Computed formation energy and mean nearest-neighbour distance of crystals that contain lithium

Each row of the table is one of 14 crystals that contain lithium, and the columns give the formation energy and mean nearest-neighbour distance. All values come from calculations with r2SCAN+D3(BJ), run in GPAW 26.7.0.

| crystal | formation energy (eV/atom) | mean nearest-neighbour distance (Å) |
|---|---|---|
| Li4Al3GaC4 (P-43m) | −0.1731 | 2.1117 |
| NaLi2Sb (Heusler) | −0.7266 | 2.9154 |
| BaLi2S2 (P-3m1) | −1.8876 | 2.5668 |
| Li9PN2 (R-3m) | −0.4785 | 1.9902 |
| Rb2LiInCl6 (Fm-3m) | −1.9905 | 2.7219 |
| Li3Ga2 (R-3m) | −0.3677 | 2.6383 |
| LiF (wurtzite) | −3.1213 | 1.8552 |
| KLiTe (P4/nmm) | −1.2788 | 3.0649 |
| Li4AlGa3C4 (P-43m) | −0.0418 | 2.1257 |
| CsRbLiInCl6 (F-43m) | −2.0067 | 2.7384 |
| LiAlS2 (P3m1) | −1.3791 | 2.2247 |
| LiZnN (half-Heusler) | −0.4218 | 2.0966 |
| LiCdN (half-Heusler) | −0.0767 | 2.2938 |
| LiAuI4 (P2_1/c) | −0.7583 | 2.7251 |

The mean nearest-neighbour distance ranges from 1.8552 Å for LiF to 3.0649 Å for KLiTe. In this table, the mean nearest-neighbour distance and the formation energy show no clear relation to each other. Rb2LiInCl6 and LiAuI4 are a useful pair to compare. Their mean nearest-neighbour distance is nearly equal, 2.7219 Å and 2.7251 Å, while the formation energy differs clearly, −1.9905 eV/atom and −0.7583 eV/atom.